**Table of change in volume per atom, distance to the site's neighbours and density of states near the Fermi level for point defects in crystals that contain tin**

Calculations with PBE in VASP give the change in volume per atom, distance to the site's neighbours and density of states near the Fermi level of the 7 point defects in crystals that contain tin shown in the table.

| crystal | crystal structure | defect | change in volume (%) | mean distance to neighbours (Å) | DOS within 0.4 eV of the Fermi level (states/eV per atom) |
|---|---|---|---|---|---|
| Si2GeSn | R3m | C-doped, cell of 28 atoms | −4.47 | 2.160 | 0.069 |
| Ge3Sn | P3m1 | 11.1% P | −1.67 | 2.464 | 0.163 |
| SiSn | R3m | 6.67% Ga | 0.43 | 2.614 | 0.188 |
| SiSn2Pb | Pmm2 | 6.25% In | −0.25 | 2.865 | 0.203 |
| PtSn | NiAs type | 6.25% Ag | 0.67 | 2.834 | 0.407 |
| YNb6Sn6 | P6/mmm | 16.7% Al | −1.25 | 2.888 | 0.505 |
| Cu4SnN4 | P-43m | 25% C | 0.45 | 2.062 | 0.639 |

As a rule, though not without exception, a crystal with a higher density of states near the Fermi level also has a larger change in volume per atom. The trend does not hold for every pair. YNb6Sn6 with 16.7% Al has the higher density of states near the Fermi level (0.505 states/eV per atom against 0.188 states/eV per atom), yet its change in volume per atom is smaller than that of SiSn with 6.67% Ga (−1.25 % against 0.43 %). The change in volume per atom ranges from −4.47 % for C-doped Si2GeSn to 0.67 % for PtSn with 6.25% Ag.